### Calculated values of bulk modulus and shear modulus for a set of crystals of space group R3m that contain nitrogen

For this table we calculated the bulk modulus and shear modulus of 12 crystals of space group R3m that contain nitrogen, using PET-MAD-S 1.6 as implemented in UPET.

| crystal | bulk modulus (GPa) | shear modulus (GPa) |
|---|---|---|
| CdSnN2 | 116.5 | 41 |
| ZnSnN2 | 140.0 | 64 |
| TiTaNb2N4 | 247.5 | 103 |
| TiWCN | 262.4 | 137 |
| Ti3V2CN4 | 267.5 | 151 |
| AlIn4N5 | 148.1 | 60 |
| YScAl2N4 | 201.3 | 139 |
| TiNbN2 | 210.6 | 42 |
| InBAsN | 118.2 | 58 |
| AlGa4As3N2 | 95.0 | 49 |
| HgSnN2 | 103.6 | 31 |
| ZrMoCN | 264.1 | 120 |

If you sort by bulk modulus, Ti3V2CN4 comes out on top with 267.5 GPa, while AlGa4As3N2 sits at the bottom with 95.0 GPa. Looking at shear modulus and bulk modulus side by side, most crystals with a higher shear modulus also show a higher bulk modulus. The trend does not hold for ZnSnN2 and TiNbN2. ZnSnN2 has a higher shear modulus than TiNbN2 (64 GPa and 42 GPa). Its bulk modulus of 140.0 GPa is still lower than the 210.6 GPa of TiNbN2. The same happens with YScAl2N4 and TiTaNb2N4. Although YScAl2N4 has a higher shear modulus than TiTaNb2N4 (139 GPa versus 103 GPa), its bulk modulus of 201.3 GPa is lower than that of TiTaNb2N4, which is 247.5 GPa.